**Crystals of four elements: calculated mean nearest-neighbour distance, shear modulus and bulk modulus**

This table gathers calculated values of mean nearest-neighbour distance, shear modulus and bulk modulus for 13 crystals of four elements. The calculations used PET-OMat-S and were run in UPET.

| crystal | structure | mean nearest-neighbour distance (Å) | shear modulus (GPa) | bulk modulus (GPa) |
|---|---|---|---|---|
| Ta3VCr2C6 | P3 | 2.0126 | 105 | 286.78 |
| ZrHfNbN3 | I4mm | 2.2142 | 126 | 260.87 |
| HfTi2C2N | I4mm | 2.1306 | 175 | 243.30 |
| WMoSi2Ge2 | C2/m | 2.6532 | 139 | 182.02 |
| TiTaRu2Si4 | P2/m | 2.4941 | 90 | 174.29 |
| Al4Ni4CuIr | Cm | 2.4731 | 55 | 169.78 |
| CoPd2PtSi4 | Pm | 2.3726 | 65 | 159.93 |
| Al3CoCuRu | Amm2 | 2.5153 | 69 | 159.35 |
| TiCo2PtSi4 | Pm | 2.3514 | 57 | 156.63 |
| AlGaIn4N6 | P3m1 | 2.0525 | 66 | 133.57 |
| Ba2Zr2Hf3O12 | R-3 | 2.1336 | 62 | 122.28 |
| Zn4TeSe2S | Cm | 2.4450 | 25 | 53.18 |
| SnPbSbN | P3m1 | 2.4515 | 8 | 38.30 |

The mean nearest-neighbour distance does not follow the shear modulus in any obvious way here. WMoSi2Ge2 shows the largest mean nearest-neighbour distance in the table, at 2.6532 Å, while Ta3VCr2C6 shows the smallest, at 2.0126 Å.

Calculations of this kind do not show whether all of these crystals can be made, and some of them exist only on paper.